### Volume per atom, shear modulus and bulk modulus of crystals that contain carbon

So what's in the table: 16 crystals that contain carbon, with volume per atom, shear modulus and bulk modulus for each, worked out using SevenNet-0 in SevenNet.

| crystal | structure | volume per atom (Å³) | shear modulus (GPa) | bulk modulus (GPa) |
|---|---|---|---|---|
| Nb4CN3 | Pmmm | 11.156 | 69.13 | 295.30 |
| TiNb2CN2 | P-6m2 | 10.969 | 127.52 | 291.35 |
| TaNbCN | Pmm2 | 11.439 | 124.82 | 282.68 |
| Hf2Ti2NbC3N2 | Imm2 | 11.183 | 139.69 | 275.95 |
| Ti4CN2 | I4/mmm | 11.020 | 161.56 | 262.32 |
| ZrTiCN | P4/mmm | 11.505 | 133.57 | 250.90 |
| ScHf2C3 | P-3m1 | 12.754 | 135.66 | 234.25 |
| Hf2Nb2C3 | I4/mmm | 13.501 | 96.70 | 228.45 |
| TaSi2C3 | P3m1 | 11.662 | 80.69 | 206.71 |
| Si5GeSn3C9 | P31m | 12.677 | 95.79 | 184.16 |
| Sc3FeBC3 | Cm | 11.639 | 53.19 | 153.85 |
| Hf5Al2C3 | R-3m | 16.059 | 61.71 | 147.13 |
| Si3GeC2 | C2 | 13.312 | 50.10 | 144.33 |
| Ti6TaVC4 | Cm | 13.144 | 66.96 | 134.40 |
| Zr4AlInC2 | P-6m2 | 18.109 | 43.45 | 119.18 |
| SnCO4 | P2 | 11.271 | 25.76 | 70.36 |

Of all the crystals listed, Zr4AlInC2 comes out with the largest volume per atom, 18.109 Å³, while TiNb2CN2 has the smallest, 10.969 Å³. Bulk modulus and volume per atom mostly pull in opposite directions in this table.

One exception is Hf2Nb2C3 against SnCO4: Hf2Nb2C3 has the higher bulk modulus (228.45 GPa versus 70.36 GPa), but its volume per atom is larger, 13.501 Å³ versus 11.271 Å³. Of the crystals listed, 6 contain nitrogen. Their volume per atom averages 11.212 Å³, against 13.413 Å³ for the remaining ones.